**Crystals of space group C2, calculated lattice parameter c, band gap and mean nearest-neighbour distance**

For 14 crystals of space group C2, the lattice parameter c, band gap and mean nearest-neighbour distance were computed at the r2SCAN+rVV10 level in the unnamed code and are listed here.

| crystal | c (Å) | band gap (eV) | mean nearest-neighbour distance (Å) |
|---|---|---|---|
| NbI2O | 7.53 | 1.05 | 2.34 |
| NiAuSn6Bi2 | 6.47 | 0.00 | 2.74 |
| ZrNiSi2Ge2 | 5.07 | 0.00 | 2.57 |
| Pd5PtC2 | 5.59 | 0.00 | 2.05 |
| Li4TiCO6 | 5.56 | 4.63 | 1.66 |
| V2MnCdO7 | 4.93 | 1.03 | 1.79 |
| Ga2Cu2Se3S | 5.50 | 0.77 | 2.33 |
| CoPd5C2 | 5.63 | 0.00 | 1.96 |
| AuPtSn6Bi2 | 6.52 | 0.00 | 2.83 |
| AgAuSn6Bi2 | 6.58 | 0.00 | 2.90 |
| NiPd5C2 | 5.57 | 0.00 | 1.98 |
| ZrRuSi2Ge2 | 5.07 | 0.00 | 2.62 |
| LaYNb2O8 | 5.14 | 4.14 | 1.96 |
| Li4HfCO6 | 5.71 | 5.02 | 1.69 |

At the top of the range for mean nearest-neighbour distance was AgAuSn6Bi2 with 2.90 Å. At the bottom was Li4TiCO6 with 1.66 Å. In most cases, the crystals with the larger mean nearest-neighbour distance showed the smaller band gap. NbI2O and CoPd5C2 went against the tendency. The mean nearest-neighbour distance was larger for NbI2O (2.34 Å) than for CoPd5C2 (1.96 Å), while the band gap of NbI2O (1.05 eV) was larger than that of CoPd5C2 (0.00 eV). Although their mean nearest-neighbour distances were close, 1.98 Å for NiPd5C2 and 1.96 Å for LaYNb2O8, the band gap differed clearly: 0.00 eV against 4.14 eV.